### Calculated Fermi velocity and formation energy of crystals that contain indium

For each of 7 crystals that contain indium, the workflow calculated the Fermi velocity and formation energy with r2SCAN, using VASP 6.6.1. The results are collected in the following table.

```
crystal     structure  mean Fermi velocity (×10⁵ m/s)  formation energy (eV/atom)
InSb             C2/m                          12.001                       0.136
InAuGe   half-Heusler                           9.722                       0.106
InHgO          P4/mmm                           7.855                      −0.143
In2AsP           R-3m                           6.833                      −0.121
Na2InSn         F-43m                           6.440                      −0.178
InIrAs   half-Heusler                           6.207                      −0.135
In2CO            P3m1                           4.345                      −0.238
```

Among all entries, InSb shows the highest formation energy and In2CO the lowest formation energy, with values of 0.136 eV/atom and −0.238 eV/atom respectively. The two properties tend to move together: where the formation energy is higher, the Fermi velocity is usually higher too. A counterexample appears with In2AsP and InHgO: with −0.121 eV/atom against −0.143 eV/atom, In2AsP has the higher formation energy, and still its Fermi velocity is lower, at 6.833 ×10⁵ m/s compared with 7.855 ×10⁵ m/s.